Crystals of space group F-43m: computed volume per atom and density

The following volume per atom and density of 10 crystals of space group F-43m were calculated with VASP at the PBE level. Unlike the other columns, the mean atomic mass follows directly from the formula.

```
crystal   volume per atom (Å³)  density (g/cm³)  mean atomic mass (u)
LiScBH4                   11.2             1.42                   9.5
Na4AlPS4                  28.2             1.64                  27.8
Be3Se4                    24.9             3.26                  49.0
Ba8H                      57.4             3.54                 122.2
YGeF5                     16.3             3.74                  36.6
CsAs2                     35.9             4.36                  94.3
HfSeS4                    17.1             6.24                  64.3
WTeS4                     17.2             7.06                  73.3
CsBaPd4                   22.7             8.49                 116.0
HfAu4Sb                   20.2            14.89                 181.4
```

The density of HfAu4Sb, 14.89 g/cm³, is the highest density listed, while that of LiScBH4, 1.42 g/cm³, is the lowest density. A higher density generally goes with a higher mean atomic mass across these crystals. The tendency does not hold for HfSeS4 and Ba8H. With a higher density (6.24 g/cm³ against 3.54 g/cm³), HfSeS4 still has a lower mean atomic mass (64.3 u against 122.2 u). Density equals mean atomic mass over volume per atom. The atoms of Ba8H are heavier than those of HfSeS4, but they occupy more room (57.4 Å³ against 17.1 Å³), so Ba8H is the less dense crystal.